What follows is a set of 7 crystals of four elements, with the reflectance at 589 nm, extinction coefficient at 589 nm and extinction coefficient at 193 nm of each worked out by calculation with SCAN in VASP 6.6.1. Before any of these values were calculated, the structures were relaxed using r2SCAN.

| crystal | structure | reflectance at 589 nm (%) | extinction coefficient at 589 nm | extinction coefficient at 193 nm |
|---|---|---|---|---|
| CdHgSn2Se2 | Pccm | 54.14 | 3.2 | 1.6 |
| Sr2SiGeO6 | P4/mmm | 11.64 | 0.0 | 0.1 |
| CdHgSn2Se2 | Pmma | 53.68 | 3.1 | 1.6 |
| GaCd2AgO4 | I-42m | 13.56 | 0.4 | 0.6 |
| GaCd2AgO4 | Ama2 | 12.13 | 0.4 | 0.7 |
| Sr2SiGeO6 | Pmma | 11.90 | 0.0 | 0.2 |
| Cu2HgGeS4 | I-42m | 28.59 | 0.9 | 1.4 |

Where the extinction coefficient at 193 nm is higher, the extinction coefficient at 589 nm is usually higher as well. A mean extinction coefficient at 193 nm of 0.4 for the 4 crystals that contain oxygen compares with 1.5 for all the others.